Crystals of space group I4/m: mean nearest-neighbour distance, maximum zone-centre phonon frequency without LO shift and density

The table lists the mean nearest-neighbour distance, maximum zone-centre phonon frequency without LO shift and density of 8 crystals of space group I4/m. All values were calculated with PET-OMat-S in UPET.

| crystal | mean nearest-neighbour distance (Å) | max. phonon at Γ, no LO shift (cm⁻¹) | density (g/cm³) |
|---|---|---|---|
| Li4WO4 | 1.9272 | 716 | 4.738 |
| Ca2MnPbO6 | 2.0587 | 651 | 5.801 |
| Ca2TiMoO6 | 2.0686 | 789 | 4.425 |
| CuWPb2O6 | 2.1079 | 797 | 9.460 |
| Sr2MnTeO6 | 2.1112 | 664 | 5.582 |
| Sr2PtTeO6 | 2.1834 | 537 | 7.116 |
| Sb4N5 | 2.1978 | 411 | 6.698 |
| Sr2CdWS6 | 2.5468 | 404 | 4.723 |

The maximum zone-centre phonon frequency without LO shift is highest for CuWPb2O6 (797 cm⁻¹) and lowest for Sr2CdWS6 (404 cm⁻¹). On the whole, the maximum zone-centre phonon frequency without LO shift drops as the mean nearest-neighbour distance rises, though not in every case. CuWPb2O6 and Li4WO4 run the other way. The mean nearest-neighbour distance of CuWPb2O6, at 2.1079 Å, is larger than the 1.9272 Å of Li4WO4, yet the maximum zone-centre phonon frequency without LO shift of CuWPb2O6 is higher, at 797 cm⁻¹ against 716 cm⁻¹. In the table, 3 crystals contain strontium. Their mean maximum zone-centre phonon frequency without LO shift is 535 cm⁻¹, compared with 673 cm⁻¹ for the rest.